Crystals of three elements: volume per atom and density

This table covers 11 crystals of three elements. Its columns give the volume per atom and density. The numbers come from LDA calculations run in CP2K. One column is different from the others. The mean atomic mass comes from the formula, not from the calculations.

```
crystal,structure,volume per atom (Å³),mean atomic mass (u),density (g/cm³)
Cd4SeS3,P-43m,25.2,78,5.156
ScBN2,P-3m1,9.4,21,3.698
Al4Sb3P,P-43m,26.1,63,4.017
Mg3SiTe,Pmmm,26.4,46,2.873
Ti2GeO2,I-4m2,15.3,40,4.351
Mg2Tl3As3,P4mm,22.7,111,8.120
MgNiP,half-Heusler,14.0,38,4.512
In4Bi3Sb,P-43m,35.8,151,6.995
AlB3Sb4,Amm2,20.1,68,5.635
SiGe4Sn3,Fmm2,25.4,84,5.506
MoAsI,Pnma,22.0,99,7.505
```

A pattern appears when we sort by mean atomic mass. As the mean atomic mass becomes higher, the density mostly becomes higher. Some crystals may break the pattern. Here is one exception. The mean atomic mass of Al4Sb3P is 63 u, and that of MgNiP is 38 u. So Al4Sb3P has the higher mean atomic mass. But the density of Al4Sb3P is lower: 4.017 g/cm³, compared with 4.512 g/cm³ for MgNiP. At first this result may look odd. The atoms of Al4Sb3P are heavier, but Al4Sb3P is less dense than MgNiP. The explanation is the volume per atom: 26.1 Å³ for Al4Sb3P and 14.0 Å³ for MgNiP. Density is mean atomic mass over volume per atom. So the extra room in Al4Sb3P accounts for its lower density. The density is highest for Mg2Tl3As3. Its value is 8.120 g/cm³. The density is lowest for Mg3SiTe. Its value is 2.873 g/cm³.